A comparison of Poisson's ratio, density and estimated Vickers hardness across crystals that contain carbon

Calculations with PET-OMAD-S in UPET 0.3.1 provide the Poisson's ratio, density and estimated Vickers hardness of the 9 crystals that contain carbon shown in the table below. It should be kept in mind that the mean atomic mass is determined by the formula, not by the calculations.

```
crystal   structure  Poisson's ratio  density (g/cm³)  mean atomic mass (u)  estimated Vickers hardness (GPa)
GeC7          P-43m             0.14             4.60                    20                             45.34
Si7GeC8       F-43m             0.18             3.60                    23                             25.58
Si7Ge2C          Cm             0.25             3.26                    35                              8.70
Si9GeSnC         Cm             0.27             3.27                    38                              7.30
Si5GeC2       P-42m             0.27             3.33                    30                             10.32
Ge2C       I4_1/amd             0.28             5.75                    52                              9.38
GeSn2C       Pmn2_1             0.29             6.29                    81                              5.94
Si5Ge2C       P-42m             0.29             3.50                    37                              7.51
Ge4SnC        I-4m2             0.32             5.74                    70                              4.76
```

Within this set, the highest estimated Vickers hardness belongs to GeC7 (45.34 GPa), while the lowest estimated Vickers hardness is found for Ge4SnC (4.76 GPa). In general, the estimated Vickers hardness decreases as the mean atomic mass increases, although the correspondence is not strict. One departure concerns Ge2C and Si5Ge2C. With a mean atomic mass of 52 u, Ge2C exceeds Si5Ge2C (37 u), while its estimated Vickers hardness, at 9.38 GPa, is higher than that of Si5Ge2C, at 7.51 GPa.